# Gap between filled and empty levels and maximum atomic spin moment of point defects in crystals that contain oxygen

The gap between filled and empty levels and maximum atomic spin moment of 8 point defects in crystals that contain oxygen were calculated with PBEsol in Quantum ESPRESSO 7.5 and are tabulated below.

```
crystal,crystal structure,defect,gap between filled and empty levels (eV),max. spin moment of an atom (μB)
LiNbO3,R-3,"Zr-doped, cell of 40 atoms",0.00,0.07
MgTiO3,R-3,"Al-doped, cell of 40 atoms",0.00,0.10
Li2AlGaO4,C2/m,"Zn-doped, cell of 32 atoms",0.00,0.14
Al2O3,R3m,"P-doped, cell of 35 atoms",0.20,0.29
MgZnO2,R3m,"Mg vacancy, cell of 27 atoms",0.00,0.30
Mg2ZnO3,C2/m,"Au-doped, cell of 36 atoms",0.30,0.43
CsAlMo2O8,P-3m1,"Al-on-Mo antisite, cell of 36 atoms",0.63,0.78
La3Al3N2O6,Cm,"La vacancy (next to 1 N and 3 O), cell of 27 atoms",0.24,1.02
```

The mean gap between filled and empty levels is 0.27 eV for the 4 crystals that contain aluminium and 0.07 eV for the remainder. A larger gap between filled and empty levels tends to go with a larger maximum atomic spin moment. Although the gap between filled and empty levels of P-doped Al2O3 is larger than that of the Mg vacancy in MgZnO2 (0.20 eV against 0.00 eV), its maximum atomic spin moment is smaller (0.29 μB against 0.30 μB).